Log entry: band gap and effective hole mass of crystals that contain selenium

Calculated values, LDA in SIESTA 5.4.2: band gap and effective hole mass for 15 crystals that contain selenium, one row per crystal. Before these runs, the structures were relaxed with PBEsol. Mean atomic masses follow from the formulas alone.

```
crystal	structure	band gap (eV)	hole mass (mₑ)	mean atomic mass (u)
Zn3BeSeS3	R3m	2.05	0.38	47.54
YInPb2Se5	Cmc2_1	1.25	0.39	112.55
Na2Cd3Se2S2	Cmm2	0.98	0.34	67.25
AlGaP2Se8	C2	0.86	0.45	65.87
MgZn3Te2Se2	P3m1	0.76	0.32	79.20
Zn3Cd3SeS5	P3m1	0.65	0.38	64.39
InSbSe3	Cc	0.64	0.50	94.70
KLiSe2	P6_3/mmc	0.63	0.81	51.00
NaLiAs2Se4	Cm	0.52	0.44	61.96
GaAsP2Se6	P2_1	0.49	0.64	68.04
Zn8TeSe7	R3m	0.43	0.27	75.21
Mg6Zn2Te7Se	Imm2	0.42	0.29	78.05
ScSbSe3	Cc	0.40	0.41	80.73
MgCd3Te2Se2	P3m1	0.34	0.27	96.83
Mn2CuBiSe4	Cm	0.34	1.33	87.29
```

I checked whether the mean atomic mass tracks the effective hole mass, and in this set it does not in any clear way. I split the table: the 4 crystals that contain tellurium average 0.29 mₑ in effective hole mass, the remaining ones 0.55 mₑ.